**Computed change in volume per atom and distance to the site's neighbours for point defects in crystals that contain aluminium**

We calculate the change in volume per atom and distance to the site's neighbours of 9 point defects in crystals that contain aluminium with r2SCAN, using VASP, and collect the results in the table below.

<table>
<tr><th>crystal</th><th>crystal structure</th><th>defect</th><th>change in volume (%)</th><th>mean distance to neighbours (Å)</th></tr>
<tr><td>AlIn2Sb3</td><td>P3m1</td><td>25% Ge</td><td>-1.71</td><td>2.7040</td></tr>
<tr><td>Al2InPN2</td><td>P3m1</td><td>C-doped, cell of 24 atoms</td><td>-0.08</td><td>1.9015</td></tr>
<tr><td>Al7Co</td><td>P2/m</td><td>Ga-doped, cell of 32 atoms</td><td>0.09</td><td>2.8268</td></tr>
<tr><td>Al5Mo</td><td>R-3c</td><td>10% Ga</td><td>0.14</td><td>2.7826</td></tr>
<tr><td>Al</td><td>fcc</td><td>1.85% Cd</td><td>0.83</td><td>2.8774</td></tr>
<tr><td>Al3Pt2</td><td>P-3m1</td><td>In-doped, cell of 45 atoms</td><td>1.19</td><td>2.6842</td></tr>
<tr><td>NbAlO4</td><td>C2/m</td><td>25% Sn</td><td>1.52</td><td>2.0537</td></tr>
<tr><td>AlGa3P2N2</td><td>P3m1</td><td>O-doped, cell of 32 atoms</td><td>1.57</td><td>2.1424</td></tr>
<tr><td>NbAl10W</td><td>P312</td><td>10% Cd</td><td>4.26</td><td>2.8757</td></tr>
</table>

Across the table, the distance to the site's neighbours does not follow the change in volume per atom in any clear way.